Change in volume per atom and distance to the site's neighbours of point defects in crystals that contain indium

Each row of the table is one of 12 point defects in crystals that contain indium, and the columns give the change in volume per atom and distance to the site's neighbours. These numbers were not measured but calculated, with PET-OMAD-S in UPET.

```
crystal      crystal structure                                           defect  change in volume (%)  mean distance to neighbours (Å)
In3SbAs2                  P3m1                        S-doped, cell of 24 atoms                  −2.1                           2.6599
ScZr2InN4                  R3m                       Al-doped, cell of 32 atoms                  −2.1                           2.1632
GaInSe2                 Pmn2_1                                         12.5% Pb                  −1.1                           2.8382
In2Pt             antifluorite                                         12.5% Mg                  −0.7                           2.7516
Ga2In3Sb5                   Cm                       Si-doped, cell of 30 atoms                  −0.2                           2.6272
Nb3In                    Pm-3n                       Sn-doped, cell of 32 atoms                   0.0                           2.9345
Al3InC3                  P-6m2                       Pb-doped, cell of 28 atoms                   0.4                           2.1647
In4SbAs3                 P-42m  16.7% Se, +3% biaxial strain in the (001) plane                   0.8                           2.7900
AlInP2                   P-4m2                                         12.5% Ge                   1.7                           2.5051
In2O3                     R-3c                       Pb-doped, cell of 30 atoms                   1.7                           2.3084
Ga2In3Sb4As                R3m                                         16.7% Pb                   1.7                           2.9704
CuInS2                   I-42d                                           25% Cd                   5.7                           2.5281
```

Of all the crystals in the table, Ga2In3Sb4As with 16.7% Pb has the largest distance to the site's neighbours, at 2.9704 Å, and Al-doped ScZr2InN4 has the smallest distance to the site's neighbours, at 2.1632 Å. The distance to the site's neighbours and the change in volume per atom show no clear connection in these results. For AlInP2 with 12.5% Ge the distance to the site's neighbours is 2.5051 Å, and for CuInS2 with 25% Cd it is 2.5281 Å, which is very close. The change in volume per atom of the two is not close at all: 1.7 % compared with 5.7 %. We can split the table into two groups. The 3 crystals that contain gallium have an average distance to the site's neighbours of 2.8119 Å, and the other crystals average 2.5339 Å.